Band gap and density of crystals of two elements

Calculated with r2SCAN+rVV10 in VASP: band gap and density of 8 crystals of two elements. No calculation went into the mean atomic mass. It is taken from the formula.

\begin{tabular}{lrrrr}
\hline
crystal & structure & band gap (eV) & density (g/cm³) & mean atomic mass (u) \\
\hline
Ni3Ge & Cu3Au type & 0.00 & 9.4 & 62.18 \\
AlCo & CsCl type & 0.00 & 6.4 & 42.96 \\
Mo3Sn & Pm-3n & 0.00 & 10.2 & 101.64 \\
TeO2 & Aea2 & 0.00 & 6.3 & 53.20 \\
NbN & I4\_1md & 0.50 & 8.2 & 53.46 \\
ZnO & zinc blende & 1.08 & 5.7 & 40.69 \\
Li3As & P6/mmm & 1.16 & 1.9 & 23.94 \\
PbBr2 & Cmce & 2.84 & 5.6 & 122.34 \\
\hline
\end{tabular}

Band gap and density tend to move in opposite directions. A larger band gap usually comes with a lower density. NbN and TeO2 go against this. NbN has the larger band gap (0.50 eV against 0.00 eV), yet its density is higher: 8.2 g/cm³ against 6.3 g/cm³.